**On the ionisation energy and band gap of films that contain indium**

Calculations with LAK in VASP gave the ionisation energy and band gap listed here for 13 films that contain indium. Before these calculations, the crystal structures were relaxed with r2SCAN.

```
crystal,crystal structure,film,ionisation energy (eV),band gap (eV)
Sc3InN4(100),I4/mmm,4.5 Å,4.118,1.7
Al2InBi2As(010),Cm,8.9 Å,4.596,1.0
Al2Ga3InSb6(010),Cm,19.7 Å,4.763,0.9
GaIn4As5(11-20),R3m,8.5 Å,5.219,1.4
In3As2P(100),Imm2,8.5 Å,5.334,1.5
GaInAs2(11-20),P3m1,8.3 Å,5.387,1.7
InAlN2(100),Pna2_1,8.6 Å,5.430,1.4
GaInP2(11-20),P3m1,10.0 Å,5.646,2.0
NaInSe2(11-20),R-3m,4.0 Å,5.864,2.8
Al2GaIn2P5(11-20),R3m,4.0 Å,6.056,2.5
Al3GaInP5(11-20),R3m,3.9 Å,6.195,2.7
In2O3(0001),R-3c,12.1 Å,6.462,2.0
NbInO4(001),P2/c,10.3 Å,7.076,3.2
```

At the top of the range in band gap stood NbInO4(001) with 3.2 eV, and at the bottom Al2Ga3InSb6(010) with 0.9 eV. A larger band gap tended to go with a higher ionisation energy. One exception was Sc3InN4(100): its band gap was larger than that of GaIn4As5(11-20) (1.7 eV against 1.4 eV), yet its ionisation energy was lower (4.118 eV against 5.219 eV). Averaged over the 4 crystals that contain arsenic, the band gap was 1.4 eV, compared with 2.1 eV for the others.